Mean nearest-neighbour distance, minimum optical phonon frequency, band gap and maximum zone-centre phonon frequency without LO shift of crystals that contain barium

This update covers 15 crystals that contain barium, with the mean nearest-neighbour distance, minimum optical phonon frequency, band gap and maximum zone-centre phonon frequency without LO shift of each calculated with PBEsol in the unnamed plane-wave code.

| crystal | structure | mean nearest-neighbour distance (Å) | min. optical phonon at Γ (cm⁻¹) | band gap (eV) | max. phonon at Γ, no LO shift (cm⁻¹) |
|---|---|---|---|---|---|
| BaMgAgGe2 | I-4m2 | 2.796 | 72.14 | 0.00 | 249.89 |
| Ba4Ta2O9 | P6_3/m | 2.144 | 37.52 | 4.14 | 788.66 |
| Ba2TiSnO6 | Amm2 | 2.118 | 94.39 | 2.28 | 686.67 |
| BaAuSi2Ge | I4mm | 2.699 | 89.86 | 0.00 | 293.17 |
| BaPb2 | CdI2 type | 3.217 | 76.44 | 0.00 | 106.10 |
| BaCaHf2O6 | Amm2 | 2.142 | −90.43 | 3.71 | 786.70 |
| BaAlSiH | P3m1 | 2.140 | 145.82 | 0.62 | 1233.56 |
| Ba2HfO4 | I4/mmm | 2.232 | 82.01 | 3.36 | 540.72 |
| Ba4AlGa3Si4H4 | P3m1 | 2.127 | 83.40 | 0.45 | 1238.66 |
| Ba2HfNbO6 | P4/mmm | 2.217 | 84.86 | 0.00 | 680.36 |
| Ba2ScTaO6 | Fm-3m | 2.185 | 84.69 | 3.11 | 809.25 |
| BaO | P6_3/mmc | 2.593 | 76.17 | 2.16 | 252.96 |
| Ba3Zr2PbO9 | P-3m1 | 2.261 | 30.34 | 2.94 | 772.01 |
| BaAg2As2 | I4/mmm | 2.812 | −28.72 | 0.00 | 175.51 |
| BaSrPCl | P4/mmm | 3.115 | 32.04 | 0.00 | 193.35 |

Ba4AlGa3Si4H4 comes out on top for maximum zone-centre phonon frequency without LO shift with 1238.66 cm⁻¹, while BaPb2 sits at the bottom with 106.10 cm⁻¹. On the whole, the mean nearest-neighbour distance goes down as the maximum zone-centre phonon frequency without LO shift goes up, although some crystals may not fit the trend.

Compare Ba2ScTaO6 with Ba2TiSnO6. The maximum zone-centre phonon frequency without LO shift is higher for Ba2ScTaO6 (809.25 cm⁻¹ against 686.67 cm⁻¹), but the mean nearest-neighbour distance of Ba2ScTaO6 is larger (2.185 Å against 2.118 Å). Splitting the table, we find a mean maximum zone-centre phonon frequency without LO shift of 921.80 cm⁻¹ for the 3 crystals that contain silicon and 503.51 cm⁻¹ for the others. With PBEsol, calculated band gaps tend to come out smaller than measured ones. The phonon frequencies below follow the usual convention, with imaginary frequencies listed as negative numbers. A structure with any of these is not stable in this form.